### Calculated band gaps of crystals that contain magnesium

For this entry we calculated the band gaps of 7 crystals that contain magnesium, using RPBE+D3 as implemented in GPAW 26.7.0. We did not relax the structures again here. They come from an earlier relaxation with r2SCAN. We list the mean atomic mass for reference only, since it comes from the formula and not from the calculations.

<table>
<tr><th>crystal</th><th>structure</th><th>mean atomic mass (u)</th><th>band gap (eV)</th></tr>
<tr><td>Mg3Zn2CdTe6</td><td>P31m</td><td>90</td><td>1.47</td></tr>
<tr><td>Mg3ZnCd2Te6</td><td>P31m</td><td>94</td><td>1.47</td></tr>
<tr><td>MgHg4S5</td><td>I-4</td><td>99</td><td>0.36</td></tr>
<tr><td>MgSiO3</td><td>R-3</td><td>20</td><td>6.40</td></tr>
<tr><td>MgCdTe2</td><td>P3m1</td><td>98</td><td>1.46</td></tr>
<tr><td>MgCdSeS</td><td>P3m1</td><td>62</td><td>1.55</td></tr>
<tr><td>MgZnTe2</td><td>P3m1</td><td>86</td><td>1.44</td></tr>
</table>

The band gap and the mean atomic mass mostly move in opposite directions here, with a few crystals out of step. Take Mg3ZnCd2Te6 (band gap 1.47 eV, mean atomic mass 94 u) and MgZnTe2 (band gap 1.44 eV, mean atomic mass 86 u). The first has the larger band gap, but its mean atomic mass is higher, which goes against the trend. The band gap ranges from 0.36 eV for MgHg4S5 up to 6.40 eV for MgSiO3. A calculation like this cannot show whether each crystal can be made, and a few of them are known only on paper.